# Calculated shear modulus and volume per atom for crystals that contain magnesium

This section looks at 9 crystals that contain magnesium. For each of them, the shear modulus and volume per atom were calculated with SevenNet-0, using SevenNet.

```
crystal	shear modulus (GPa)	volume per atom (Å³)
Mg3Sb2 (P-3m1)	15.16	26.679
Mg4Ta2Se9 (P-3c1)	14.44	23.542
MgMnSe2 (Fd-3m)	27.42	20.745
Li4Mg2ZnCdAg8 (P2/m)	8.43	17.306
MgIn2N2F2 (F-43m)	24.25	14.999
CaMgRh4O8 (F-43m)	16.55	12.321
MgSiSnO5 (Amm2)	65.12	11.565
LiMg2Co3O8 (R3m)	36.84	9.970
MgHfB4 (Pmmm)	90.66	9.835
```

Crystals with a larger volume per atom mostly have a lower shear modulus, although this is a tendency and not a strict rule. Mg3Sb2 and Li4Mg2ZnCdAg8 go against this tendency. Mg3Sb2 has the larger volume per atom of the two (26.679 Å³ against 17.306 Å³), but its shear modulus (15.16 GPa) is higher than that of Li4Mg2ZnCdAg8 (8.43 GPa). The shear modulus ranges from 8.43 GPa for Li4Mg2ZnCdAg8 up to 90.66 GPa for MgHfB4. LiMg2Co3O8 and MgHfB4 have nearly the same volume per atom (9.970 Å³ and 9.835 Å³), but their shear modulus is clearly different, 36.84 GPa for LiMg2Co3O8 and 90.66 GPa for MgHfB4.